The table below lists 10 crystals of space group P-42m. For each crystal it gives the maximum zone-centre phonon frequency without LO shift and lattice parameter a. All values were calculated with GFN1-xTB in tblite 0.8.0.

```json
[
  {"crystal": "Si6SnC", "max. phonon at Γ, no LO shift (cm⁻¹)": 474.22, "a (Å)": 5.440},
  {"crystal": "Al4As2PN", "max. phonon at Γ, no LO shift (cm⁻¹)": 403.56, "a (Å)": 5.342},
  {"crystal": "B4As2PN", "max. phonon at Γ, no LO shift (cm⁻¹)": 814.70, "a (Å)": 4.457},
  {"crystal": "In4SbAs2P", "max. phonon at Γ, no LO shift (cm⁻¹)": 317.81, "a (Å)": 6.154},
  {"crystal": "Si6GeSn", "max. phonon at Γ, no LO shift (cm⁻¹)": 444.17, "a (Å)": 5.704},
  {"crystal": "In4As2PN", "max. phonon at Γ, no LO shift (cm⁻¹)": 375.69, "a (Å)": 5.808},
  {"crystal": "Ga4SbAsP2", "max. phonon at Γ, no LO shift (cm⁻¹)": 287.22, "a (Å)": 5.804},
  {"crystal": "In4SbAsP2", "max. phonon at Γ, no LO shift (cm⁻¹)": 321.82, "a (Å)": 6.125},
  {"crystal": "Ga4SbAs2P", "max. phonon at Γ, no LO shift (cm⁻¹)": 280.98, "a (Å)": 5.829},
  {"crystal": "YGa6InN8", "max. phonon at Γ, no LO shift (cm⁻¹)": 543.93, "a (Å)": 4.706}
]
```

- The lattice parameter a and the maximum zone-centre phonon frequency without LO shift tend to move in opposite directions. Where the lattice parameter a is larger, the maximum zone-centre phonon frequency without LO shift is usually lower. A few crystals may not follow this.
- The trend has exceptions, and In4SbAs2P and Ga4SbAs2P are one example. In4SbAs2P has a larger lattice parameter a than Ga4SbAs2P (6.154 Å versus 5.829 Å). Still, the maximum zone-centre phonon frequency without LO shift of In4SbAs2P is higher (317.81 cm⁻¹ versus 280.98 cm⁻¹).
- Now split the table into two groups. 4 crystals contain antimony. Their mean maximum zone-centre phonon frequency without LO shift is 301.96 cm⁻¹. The remaining crystals have a mean maximum zone-centre phonon frequency without LO shift of 509.38 cm⁻¹.